Using SIESTA with LDA, we computed band gap and mean nearest-neighbour distance for 8 single layers. The values follow.

| crystal | band gap (eV) | mean nearest-neighbour distance (Å) |
|---|---|---|
| VReSeS3 | 1.16 | 2.35 |
| SnPbSe2 | 1.24 | 2.76 |
| TiTe2 | 0.00 | 2.74 |
| Pt2SnSe3S3 | 0.98 | 2.44 |
| Sb2Te2Se | 0.86 | 2.95 |
| NbCoS4 | 0.00 | 2.30 |
| TiS2 | 0.00 | 2.39 |
| TiSe2 | 0.00 | 2.53 |

Here the band gap and the mean nearest-neighbour distance are not clearly related. The 5 crystals that contain selenium have a mean band gap of 0.85 eV, the others one of 0.00 eV.